# Computed density of states near the Fermi level, work function and surface energy for a set of films with (10-10) faces that contain phosphorus

Here we look at 9 films with (10-10) faces that contain phosphorus. For each of them the table gives the density of states near the Fermi level, work function and surface energy, calculated with PBEsol in VASP.

| crystal | crystal structure | film | DOS within 0.2 eV of the Fermi level (states/eV per atom) | work function (eV) | surface energy (J/m²) |
|---|---|---|---|---|---|
| Ni2P(10-10) | P-62m | 5.0 Å | 0.56 | 5.0 | 1.598 |
| Ni6Ge2P(10-10) | P-62m | 21.2 Å | 0.33 | 4.8 | 1.852 |
| Ni3Mo2P(10-10) | P6_3/mmc | 12.2 Å | 1.08 | 4.8 | 2.884 |
| MoP(10-10) | NiAs type | 5.5 Å | 0.75 | 4.8 | 1.800 |
| VP(10-10) | NiAs type | 13.4 Å | 0.80 | 4.8 | 1.907 |
| Al2PN(10-10) | R-3m | 5.4 Å | 0.24 | 4.7 | 0.926 |
| AlIn2P3(10-10) | P-3m1 | 13.0 Å | 0.26 | 4.6 | 0.785 |
| ZrMoP(10-10) | P-62m | 17.9 Å | 0.52 | 3.8 | 2.475 |
| ZrRuP(10-10) | P-62m | 11.1 Å | 0.69 | 3.6 | 2.585 |

Crystals with a higher density of states near the Fermi level tend to have a higher surface energy as well. The tendency is not without exceptions. Compare MoP(10-10) with ZrMoP(10-10): the density of states near the Fermi level of MoP(10-10), 0.75 states/eV per atom, is higher than the 0.52 states/eV per atom of ZrMoP(10-10), and yet the surface energy of MoP(10-10), 1.800 J/m², is lower than that of ZrMoP(10-10), 2.475 J/m². The tendency does not hold for Ni2P(10-10) and Ni6Ge2P(10-10) either. Of the two, Ni2P(10-10) has the higher density of states near the Fermi level, 0.56 states/eV per atom against 0.33 states/eV per atom for Ni6Ge2P(10-10), while its surface energy, 1.598 J/m², is lower than the 1.852 J/m² found for Ni6Ge2P(10-10). The surface energy ranges from 0.785 J/m² for AlIn2P3(10-10) to 2.884 J/m² for Ni3Mo2P(10-10).